Defect formation energy and maximum gap near the Fermi level of point defects in crystals that contain strontium

The table lists the defect formation energy and maximum gap near the Fermi level of 14 point defects in crystals that contain strontium, calculated with PBE in VASP.

| crystal | crystal structure | defect | defect formation energy (eV) | max. gap near the Fermi level (eV) |
|---|---|---|---|---|
| SrHfO3 | cubic perovskite | Sr vacancy, cell of 39 atoms | 7.7 | 4.00 |
| Sr2CaO3 | P-3m1 | O vacancy (next to 6 Sr), −2.4% biaxial strain in the (0001) plane, cell of 23 atoms | 6.6 | 2.49 |
| SrLiN | P4_2/mmc | N vacancy, cell of 23 atoms | 2.3 | 0.47 |
| SrSb2O6 | P-31m | O interstitial, cell of 28 atoms | 1.5 | 1.68 |
| SrMg2As2 | P-3m1 | Sr interstitial, −3% biaxial strain in the (0001) plane, cell of 31 atoms | 3.2 | 1.14 |
| Sr2ZrSnO6 | I4/m | Sr-on-Zr antisite, cell of 40 atoms | 8.4 | 3.96 |
| SrMg2FeH8 | P-3m1 | H vacancy (next to 1 Fe), cell of 35 atoms | 1.3 | 0.80 |
| Ba3Na2SrLi2H12 | P-4m2 | Li vacancy, cell of 39 atoms | 3.6 | 1.96 |
| BaSrHf2O6 | P4/mmm | O vacancy (site 1 of 2), cell of 29 atoms | 6.5 | 2.63 |
| Sr2ZrTiO6 | I4/m | Ti-on-Sr antisite, cell of 30 atoms | 2.8 | 2.54 |
| SrO | rock salt | H interstitial, cell of 33 atoms | 2.3 | 2.58 |
| Ba2SrHfTi2O9 | P3m1 | Sr interstitial, cell of 31 atoms | 5.0 | 2.36 |
| Sr2TiSnO6 | I4/m | O vacancy (4-fold site), cell of 29 atoms | 3.7 | 1.64 |
| SrS | rock salt | H interstitial, cell of 33 atoms | 1.9 | 1.28 |

The Sr vacancy in SrHfO3 has the largest maximum gap near the Fermi level in the table (4.00 eV). The smallest belongs to the N vacancy in SrLiN (0.47 eV). Crystals with a larger maximum gap near the Fermi level tend to have a higher defect formation energy, though not in every case. The H interstitial in SrO has a larger maximum gap near the Fermi level than the O vacancy in Sr2TiSnO6 (2.58 eV against 1.64 eV). Its defect formation energy, at 2.3 eV, is nevertheless lower than the 3.7 eV of the O vacancy in Sr2TiSnO6. A mean maximum gap near the Fermi level of 2.65 eV holds for the 9 crystals that contain oxygen, and one of 1.13 eV for the others. Energies are for neutral defects and refer to the pure elements as the source and sink of atoms.